**Gap between filled and empty levels, distance to the site's neighbours, change in volume per atom and maximum atomic spin moment of mercury-doped crystals that contain fluorine**

The table below lists the gap between filled and empty levels, distance to the site's neighbours, change in volume per atom and maximum atomic spin moment of 6 mercury-doped crystals that contain fluorine, calculated with PBEsol in VASP 6.6.1.

```
crystal,crystal structure,defect,gap between filled and empty levels (eV),mean distance to neighbours (Å),change in volume (%),max. spin moment of an atom (μB)
Rb2KAlF6,Fm-3m,"Hg-doped, cell of 40 atoms",0.337,2.51,0.7,0.467
NaIO2F2,Cmcm,"Hg-doped, cell of 24 atoms",0.047,2.54,5.4,0.409
K2AlF5,P4/mmm,"Hg-doped, cell of 32 atoms",0.555,2.16,5.5,0.295
Tl2SiF6,Fm-3m,"Hg-doped, cell of 36 atoms",0.379,2.95,-1.4,0.519
NaF,rock salt,"Hg-doped, cell of 32 atoms",0.121,2.50,4.1,0.392
KMgF3,cubic perovskite,"Hg-doped, cell of 35 atoms",0.250,2.84,0.3,0.491
```

The change in volume per atom and the maximum atomic spin moment mostly move in opposite directions here: when the change in volume per atom is larger, the maximum atomic spin moment tends to be smaller. Hg-doped NaIO2F2 and Hg-doped NaF go against this. The change in volume per atom of Hg-doped NaIO2F2 is larger (5.4 % against 4.1 %), but its maximum atomic spin moment is larger than that of Hg-doped NaF (0.409 μB against 0.392 μB). The smallest change in volume per atom belongs to Hg-doped Tl2SiF6, at -1.4 %. The largest belongs to Hg-doped K2AlF5, at 5.5 %. Hg-doped NaIO2F2 and Hg-doped K2AlF5 have nearly the same change in volume per atom (5.4 % and 5.5 %), but clearly different maximum atomic spin moments: 0.409 μB against 0.295 μB.